### Density and formation energy of crystals that contain selenium

11 crystals that contain selenium, density and formation energy. All values calculated with PBE+D3 in CP2K.

```
crystal,density (g/cm³),formation energy (eV/atom)
Ca5Se4O (I4/mmm),3.7,-2.137
LiGaSeS (P2/m),4.4,-0.904
MgCdTeSe (I2_12_12_1),4.6,-0.788
CaCu2SnSe4 (I-4),4.8,-0.586
Zn4Se3S (Cm),5.0,-0.780
Sn3TeSeS4 (P3m1),5.0,-0.325
GaInSe2 (P6_3mc),5.1,-0.565
Sb2TeSe2 (R-3m),6.1,-0.181
NaBiSe2 (Imma),6.1,-0.705
Zn2HgSe3 (Immm),7.6,-0.315
Hg3SeS2 (C2),8.3,-0.196
```

Density and formation energy tend to rise together: where density is higher, formation energy is mostly higher. Compare NaBiSe2 and Sn3TeSeS4: density 6.1 g/cm³ against 5.0 g/cm³, formation energy -0.705 eV/atom against -0.325 eV/atom. Here the higher density comes with a formation energy that is lower. The formation energy of Sb2TeSe2, -0.181 eV/atom, is the highest in the table. That of Ca5Se4O, -2.137 eV/atom, is the lowest.